### Distance to the site's neighbours, substitution energy and change in volume per atom of tin-doped crystals

The table lists distance to the site's neighbours, substitution energy and change in volume per atom for 9 tin-doped crystals, calculated with PBEsol in Quantum ESPRESSO 7.5.

```
crystal	crystal structure	defect	mean distance to neighbours (Å)	substitution energy (eV)	change in volume (%)
ZnCdO2	P3m1	Sn-doped, cell of 32 atoms	2.02	-1.02	-0.2
Ti3Sb	Pm-3n	Sn-doped, cell of 32 atoms	2.90	0.34	0.2
AlGeP	P3m1	Sn-doped, cell of 24 atoms	2.56	0.52	2.0
InAlN2	P3m1	Sn-doped, cell of 36 atoms	2.08	0.84	0.5
GaIn2N3	P3m1	Sn-doped, cell of 36 atoms	2.14	1.15	2.1
WSi2	I4/mmm	Sn-doped, cell of 27 atoms	2.69	2.25	2.5
Cr2O3	R-3c	Sn-doped, cell of 40 atoms	2.07	3.18	2.9
VMnCuO4	Cmcm	Sn-doped, cell of 28 atoms	1.97	3.90	1.2
Si3GeO8	C2	Sn-doped, cell of 24 atoms	1.93	4.78	3.8
```

Change in volume per atom ranges from −0.2 % for Sn-doped ZnCdO2 to 3.8 % for Sn-doped Si3GeO8. Where the substitution energy is higher, the change in volume per atom is usually larger too. Compare Sn-doped VMnCuO4 and Sn-doped GaIn2N3: the substitution energy is higher for Sn-doped VMnCuO4 (3.90 eV, against 1.15 eV), but the change in volume per atom is smaller (1.2 %, against 2.1 %). All defects are neutral, and their energies are for atoms exchanged with the pure elements.